Maximum gap near the Fermi level and substitution energy computed for indium-doped crystals

Listed below are maximum gap near the Fermi level and substitution energy for 10 indium-doped crystals. None of the values is measured, since all come from r2SCAN calculations in VASP 6.6.1.

| crystal | crystal structure | defect | max. gap near the Fermi level (eV) | substitution energy (eV) |
|---|---|---|---|---|
| Si3Ge4 | Imm2 | In-doped, cell of 28 atoms | 0.2 | 0.76 |
| Mg5Zn2O7 | C2/m | In-doped, cell of 42 atoms | 3.3 | 2.74 |
| ZnCu2GeS4 | I-42m | In-doped, cell of 40 atoms | 0.5 | 1.52 |
| MgSiP2 | I-42d | In-doped, cell of 40 atoms | 1.6 | 1.93 |
| SnSeS | I4_1md | In-doped, cell of 24 atoms | 0.8 | 0.38 |
| Cd4TeSe3 | P3m1 | In-doped, cell of 32 atoms | 0.7 | 0.88 |
| Sr2HfSnO6 | I4/m | In-doped, cell of 40 atoms | 4.7 | 2.72 |
| SiGeSn2O8 | Cmmm | In-doped, cell of 48 atoms | 2.2 | 1.81 |
| Al5As4P | R3m | In-doped, cell of 30 atoms | 1.7 | 0.62 |
| Ge2SiN4 | I-42d | In-doped, cell of 28 atoms | 2.5 | 2.16 |

Crystals with a larger maximum gap near the Fermi level tend to have a higher substitution energy. One exception concerns In-doped Al5As4P and In-doped ZnCu2GeS4. Of the two, In-doped Al5As4P has the larger maximum gap near the Fermi level, at 1.7 eV compared with 0.5 eV. Its substitution energy of 0.62 eV is nevertheless lower than the 1.52 eV found for In-doped ZnCu2GeS4. The 3 crystals that contain oxygen have a mean maximum gap near the Fermi level of 3.4 eV. The remaining crystals average 1.1 eV. Across the table, the maximum gap near the Fermi level is largest for In-doped Sr2HfSnO6 and smallest for In-doped Si3Ge4. The two values are 4.7 eV and 0.2 eV. All defects considered here carry no charge. Atoms are exchanged with the pure elements in computing their energies.